# Crystals that contain phosphorus: longitudinal speed of sound, density and estimated Vickers hardness

This screening covers 12 crystals that contain phosphorus. For each crystal, the longitudinal speed of sound, density and estimated Vickers hardness were computed at the PET-MAD-S 1.6 level using UPET 0.3.1.

```
crystal       structure  longitudinal speed of sound (km/s)  density (g/cm³)  estimated Vickers hardness (GPa)
Ga5AsPN3             Cm                               6.179             5.58                             10.33
Al6BAs6P           Imm2                               6.128             3.65                              7.08
AlInP2             P3m1                               5.738             3.67                              5.52
Al5InSbAs3P2         P1                               5.483             3.80                              5.50
Ga6As3P2N            Cm                               5.343             5.03                              7.34
AlGa3P4           P-43m                               6.253             3.68                              7.37
Al2GaAs2P            P1                               5.744             3.82                              6.34
Al5InP6            Pmm2                               6.915             2.83                              6.61
Al5B2As5P2          R3m                               6.531             3.58                              7.90
Al2GaP3            Imm2                               7.002             2.93                              7.26
Ga7As3P4             R3                               5.292             4.66                              6.79
In4AsP3              Cm                               4.530             4.93                              4.37
```

The longitudinal speed of sound generally decreases with increasing density. This holds for most, though not necessarily all, of the crystals. An example against the trend is Ga5AsPN3. Its density of 5.58 g/cm³ exceeds the 3.80 g/cm³ of Al5InSbAs3P2. Its longitudinal speed of sound of 6.179 km/s is nonetheless higher than that of Al5InSbAs3P2, which is 5.483 km/s. AlGa3P4 and Al6BAs6P likewise depart from the tendency. Of the two, AlGa3P4 has the higher density (3.68 g/cm³ against 3.65 g/cm³). Its longitudinal speed of sound (6.253 km/s) is still higher than that of Al6BAs6P (6.128 km/s). Averaged over the 8 crystals that contain aluminium, the density is 3.50 g/cm³. Averaged over the rest, it is 5.05 g/cm³. Of all crystals listed, Ga5AsPN3 has the highest density (5.58 g/cm³). Al5InP6 has the lowest density (2.83 g/cm³).